## Calculated formation energy and net spin moment per atom of crystals of three elements

For 9 crystals of three elements, the formation energy and net spin moment per atom were obtained from PBE calculations in SIESTA 5.4.2 and are collected in the following table. The mean atomic mass in the table is not a result of the calculations but follows directly from the chemical formula.

| crystal | formation energy (eV/atom) | mean atomic mass (u) | net moment per atom (μB) |
|---|---|---|---|
| MgMnF4 (Cmmm) | -3.16 | 25.9 | 0.833 |
| NaVS2 (R-3m) | -1.12 | 34.5 | 0.500 |
| YTiO3 (Pnma) | -3.31 | 37.0 | 0.200 |
| Sr2Co2O5 (P4/mmm) | -1.93 | 41.5 | 0.598 |
| Li2IrO3 (C2/m) | -1.14 | 42.3 | 0.161 |
| TiCoCu2 (Pmmm) | 0.00 | 58.5 | 0.107 |
| LaFeSe3 (cubic perovskite) | -0.90 | 86.3 | 0.623 |
| Hf3Fe8W (P3m1) | -0.20 | 97.2 | 1.056 |
| FePtGe2 (P2_1) | -0.09 | 99.0 | 0.000 |

On the whole, crystals with a higher formation energy are found to have a higher mean atomic mass. This tendency does not hold for NaVS2 and Sr2Co2O5. Although NaVS2 has the higher formation energy of the two (-1.12 eV/atom against -1.93 eV/atom), its mean atomic mass, 34.5 u, is lower than that of Sr2Co2O5, 41.5 u. A further exception is found for TiCoCu2 and Hf3Fe8W. Although the formation energy of TiCoCu2 is higher (0.00 eV/atom against -0.20 eV/atom), its mean atomic mass is lower (58.5 u against 97.2 u). The formation energy ranges from -3.31 eV/atom for YTiO3 to 0.00 eV/atom for TiCoCu2.